## Volume per atom and density of crystals of space group Pm

For 11 crystals of space group Pm, volume per atom and density were calculated with PBEsol, using Quantum ESPRESSO. The table gives the results. Unlike the other columns, the mean atomic mass needs no calculation. The formula fixes it.

| crystal | volume per atom (Å³) | mean atomic mass (u) | density (g/cm³) |
|---|---|---|---|
| HfPt4Si3 | 15.997 | 130 | 13.53 |
| HfTiCN | 10.800 | 63 | 9.70 |
| MnFe3NiPd | 11.621 | 65 | 9.23 |
| TiWMo2Ge8 | 15.688 | 84 | 8.86 |
| CrMo3CN3 | 9.460 | 49 | 8.64 |
| AlCd2Pd | 18.257 | 90 | 8.15 |
| Ga4AsPN2 | 15.759 | 52 | 5.44 |
| Sc4AlInN6 | 10.941 | 34 | 5.13 |
| LaYH2O4 | 11.923 | 37 | 5.12 |
| Be3CdO4 | 9.454 | 25 | 4.47 |
| YScAl2N4 | 13.143 | 30 | 3.85 |

Mostly, the volume per atom is larger in crystals whose mean atomic mass is higher. HfTiCN and YScAl2N4 go against this. HfTiCN has the higher mean atomic mass (63 u against 30 u), yet its volume per atom is smaller: 10.800 Å³ against 13.143 Å³.